Table of change in volume per atom and distance to the site's neighbours for sulfur-doped crystals

The change in volume per atom and distance to the site's neighbours in this table come from r2SCAN calculations in VASP and cover 13 sulfur-doped crystals.

| crystal | crystal structure | defect | change in volume (%) | mean distance to neighbours (Å) |
|---|---|---|---|---|
| SrCuSb | P6_3/mmc | S-doped, cell of 24 atoms | -2.215 | 2.49 |
| MgTe | wurtzite | S-doped, cell of 36 atoms | -2.171 | 2.52 |
| PdTe2 | Pa-3 | S-doped, cell of 24 atoms | -1.583 | 2.65 |
| K3Bi | P6_3/mmc | S-doped, cell of 24 atoms | -1.421 | 3.83 |
| ZrSe2 | Pca2_1 | S-doped, cell of 24 atoms | -1.001 | 2.72 |
| Li3BrCl2 | Immm | S-doped, cell of 30 atoms | -0.944 | 2.61 |
| PdSe2 | Pa-3 | S-doped, cell of 24 atoms | -0.832 | 2.49 |
| Al3As2P | I-4m2 | S-doped, cell of 30 atoms | -0.544 | 2.45 |
| KCdSb | P4/nmm | S-doped, cell of 24 atoms | -0.459 | 2.90 |
| SiGe | Imm2 | S-doped, cell of 32 atoms | -0.355 | 2.46 |
| ZrOsP | P-62m | S-doped, cell of 27 atoms | 0.274 | 2.58 |
| InAs | zinc blende | S-doped, cell of 32 atoms | 0.646 | 2.68 |
| AlGa3P2N2 | Cm | S-doped, cell of 32 atoms | 3.968 | 2.39 |

Knowing the change in volume per atom of a crystal here tells you little about its distance to the site's neighbours.